## Calculated elastic constant C13, density and bulk modulus of crystals that contain silicon

The table collects the calculated elastic constant C13, density and bulk modulus of 16 crystals that contain silicon, obtained with PET-OMAD-S as implemented in UPET.

| crystal | C13 (GPa) | density (g/cm³) | bulk modulus (GPa) |
|---|---|---|---|
| Pt6SiGeSn (P-6) | 167 | 16.454 | 199 |
| ZnSiSb2 (I-42d) | 38 | 5.168 | 52 |
| SiGe11 (P3m1) | 31 | 5.088 | 68 |
| Si3C (P-3m1) | 81 | 2.751 | 115 |
| LaMg3Si2 (P6/mmm) | 36 | 3.455 | 55 |
| Li2CdSiTe4 (I-4) | 24 | 4.563 | 27 |
| Hf3Si5C8 (P-4) | 152 | 6.551 | 183 |
| Mg2SiSnN4 (I-4) | 127 | 4.261 | 147 |
| Hf2Si2PBr (P4mm) | 75 | 8.438 | 120 |
| Nb2SiN (P4/mmm) | 91 | 6.908 | 199 |
| TaSi5C6 (P3m1) | 105 | 4.960 | 209 |
| SiGe9 (I-4m2) | 47 | 5.040 | 67 |
| MgSiN2 (P3m1) | 69 | 3.065 | 157 |
| Si3Ge2Sn3 (R3m) | 34 | 4.703 | 59 |
| TaNbSi (P3m1) | 145 | 9.681 | 167 |
| SiSn9 (R3m) | 28 | 5.492 | 42 |

The elastic constant C13 is highest for Pt6SiGeSn (167 GPa) and lowest for Li2CdSiTe4 (24 GPa). Crystals with a higher elastic constant C13 tend to have a higher bulk modulus as well. Counter to the trend, ZnSiSb2 shows a bulk modulus of 52 GPa, which is lower than the 68 GPa found for SiGe11, even though ZnSiSb2 has the higher elastic constant C13 (38 GPa against 31 GPa). In the comparison of Hf3Si5C8 with TaSi5C6, a similar deviation is observed. The higher elastic constant C13 is found for Hf3Si5C8, with 152 GPa against 105 GPa, while the bulk modulus of Hf3Si5C8, 183 GPa, is lower than the 209 GPa calculated for TaSi5C6. When the table is divided into the 3 crystals that contain carbon and the others, mean elastic constants C13 of 113 GPa and 70 GPa are found, respectively.